Listed below are the shear modulus, minimum optical phonon frequency and bulk modulus of 8 crystals of three elements, as calculated in UPET 0.3.1 with PET-OMAD-S+D3(BJ).

```
crystal	structure	shear modulus (GPa)	min. optical phonon at Γ (cm⁻¹)	bulk modulus (GPa)
BiSb3Se6	R3m	22.96	28	48.42
In8Se5S3	Cm	18.90	33	35.34
WMo3S8	Pmm2	51.72	38	81.52
Ga3In2P5	R3m	36.51	40	76.76
Sc5In3N8	P3m1	65.67	74	160.74
Si5PbC6	Cm	131.65	99	195.64
ZnGeN2	R3m	78.40	118	166.88
ScInN2	P4/mmm	127.18	166	199.48
```

Of the crystals in the table, ScInN2 has the highest bulk modulus (199.48 GPa) and In8Se5S3 the lowest (35.34 GPa). On the whole, the shear modulus is higher where the bulk modulus is higher. The tendency does not hold for ScInN2 and Si5PbC6. The bulk modulus is 199.48 GPa for ScInN2 and 195.64 GPa for Si5PbC6, but the shear modulus of ScInN2, 127.18 GPa, is lower than the 131.65 GPa of Si5PbC6.